Calculated values of mean nearest-neighbour distance and band gap for 17 films with (100) faces are collected in the table. All calculations used r2SCAN+D3(BJ)-ATM and were run in the unnamed code.

```
crystal,crystal structure,film,mean nearest-neighbour distance (Å),band gap (eV)
CaSO4(100),Cmcm,10.5 Å,1.62,6.4
Al2O3(100),C2/m,5.8 Å,1.78,5.2
ZnAlNO(100),Pca2_1,8.2 Å,1.81,2.2
MgGeN2(100),Pna2_1,11.0 Å,1.86,1.8
Ti3MoSi2C6(100),C2,4.8 Å,1.86,0.0
ScHfTaO6(100),P4_2nm,4.8 Å,1.91,4.5
Ti4O5(100),I4/m,9.9 Å,1.98,0.0
ZrZnAgC2(100),I-4m2,4.1 Å,2.04,0.0
HfO2(100),P4_2/nmc,9.0 Å,2.05,3.7
Li2MgZrO4(100),I-4m2,10.5 Å,2.06,3.6
BaZrO3(100),I4/mcm,11.9 Å,2.16,4.0
AlGa2As3(100),Imm2,4.0 Å,2.38,2.0
Ga2InAs3(100),Imm2,4.1 Å,2.43,1.9
SrAlGaSe4(100),P4/nbm,3.8 Å,2.52,2.9
NbSiAs(100),P4/nmm,10.4 Å,2.57,0.0
ThGaSi(100),I-4m2,6.2 Å,2.64,0.0
SrCl2(100),Pnnm,6.6 Å,2.82,5.8
```

- SrCl2(100) has the largest mean nearest-neighbour distance in the table, at 2.82 Å, and CaSO4(100) the smallest, at 1.62 Å.
- The mean nearest-neighbour distance and the band gap show no clear relation in this table.
- Al2O3(100) and ZnAlNO(100) have nearly the same mean nearest-neighbour distance, 1.78 Å and 1.81 Å, but clearly different values of band gap, 5.2 eV and 2.2 eV.